Maximum zone-centre phonon frequency without LO shift and Drude plasma energy for crystals that contain silicon

Using PBE as implemented in VASP 6.6.1, the maximum zone-centre phonon frequency without LO shift and Drude plasma energy were calculated for 8 crystals that contain silicon. The results are shown below. The mean atomic mass is taken from the formula, not computed in the calculations.

| crystal | structure | max. phonon at Γ, no LO shift (cm⁻¹) | Drude plasma energy (eV) | mean atomic mass (u) |
|---|---|---|---|---|
| Pt2Si | I4/mmm | 321.8 | 7.0 | 139.41 |
| OsSi | CsCl type | 231.8 | 6.2 | 109.16 |
| TaNbSi | P3m1 | 414.0 | 4.8 | 100.65 |
| WMoSi4 | Cmmm | 427.0 | 2.5 | 65.36 |
| BaSi2 | CdI2 type | 390.3 | 3.6 | 64.50 |
| FeCo2Si | Heusler | 313.5 | 6.1 | 50.45 |
| ZrVSi2 | R-3m | 387.9 | 3.8 | 49.58 |
| MgNi3Si | Pm-3m | 524.2 | 3.7 | 45.69 |

Looking down the Drude plasma energy column, the largest value belongs to Pt2Si (7.0 eV) and the smallest to WMoSi4 (2.5 eV). On the whole, the Drude plasma energy decreases as the maximum zone-centre phonon frequency without LO shift increases. A case that runs against it is Pt2Si, whose maximum zone-centre phonon frequency without LO shift of 321.8 cm⁻¹ exceeds the 231.8 cm⁻¹ of OsSi, while its Drude plasma energy of 7.0 eV is higher than the value for OsSi, 6.2 eV.